Computed volume per atom, minimum optical phonon frequency and estimated Vickers hardness across crystals of space group P3m1 that contain phosphorus

The table lists the volume per atom, minimum optical phonon frequency and estimated Vickers hardness of 12 crystals of space group P3m1 that contain phosphorus, calculated with MACE-MPA-0 in MACE 0.3.16.

```
crystal      volume per atom (Å³)  min. optical phonon at Γ (cm⁻¹)  estimated Vickers hardness (GPa)
In2SbP                       31.2                             46.0                               3.0
In3SbP2                      29.6                             37.8                               3.1
GaIn2As2P                    26.7                             47.0                               3.8
Al8Sb3As3P2                  24.9                             31.2                               4.7
Al2GaSbP2                    23.4                             60.1                               5.2
Ga6Sb2P3N                    21.9                             32.1                               3.0
Al6As3P2N                    20.3                             50.1                               4.2
Ga3AsPN                      18.7                             62.0                               5.2
Ga2BP3                       17.7                             74.3                               6.5
Al2GaP2N                     17.0                             92.1                               6.9
AlGa2PN2                     13.9                             57.8                               8.5
Al3PN2                       13.5                            122.8                               9.9
```

The largest volume per atom in the table belongs to In2SbP (31.2 Å³), the smallest to Al3PN2 (13.5 Å³). In this table, the volume per atom tends to fall as the estimated Vickers hardness rises. GaIn2As2P has a higher estimated Vickers hardness than Ga6Sb2P3N (3.8 GPa against 3.0 GPa), yet its volume per atom is larger: 26.7 Å³ against 21.9 Å³. A mean volume per atom of 29.2 Å³ holds for the 3 crystals that contain indium, and a mean of 19.0 Å³ for all others.